**Table of crystals of two elements with density of states near the Fermi level and volume per atom**

This table holds density of states near the Fermi level and volume per atom of 12 crystals of two elements. None of it is measured. I calculated everything with PBEsol in Quantum ESPRESSO.

| crystal | structure | DOS within 0.2 eV of the Fermi level (states/eV per atom) | volume per atom (Å³) |
|---|---|---|---|
| Si3C | P-4m2 | 0.15 | 14.542 |
| NbB | Cmcm | 0.24 | 11.211 |
| In3Ni2 | P-3m1 | 0.34 | 17.275 |
| NbW4 | I4/mmm | 0.34 | 15.992 |
| NiSi | NiAs type | 0.42 | 12.450 |
| LaSi2 | I4/mmm | 0.48 | 24.512 |
| RuGe2 | fluorite | 0.80 | 16.764 |
| Sr3Ga | Fm-3m | 0.81 | 35.874 |
| MoN | zinc blende | 0.99 | 12.160 |
| RuW3 | Pm-3n | 1.03 | 15.240 |
| Co2Ni | P4/nmm | 1.08 | 10.383 |
| ZrMn2 | cubic Laves | 1.09 | 13.848 |

The volume per atom ranges from 10.383 Å³ for Co2Ni to 35.874 Å³ for Sr3Ga. In this table the volume per atom does not follow the density of states near the Fermi level in any clear way. The density of states near the Fermi level hardly differs between RuGe2 (0.80 states/eV per atom) and Sr3Ga (0.81 states/eV per atom). The volume per atom does: 16.764 Å³ against 35.874 Å³.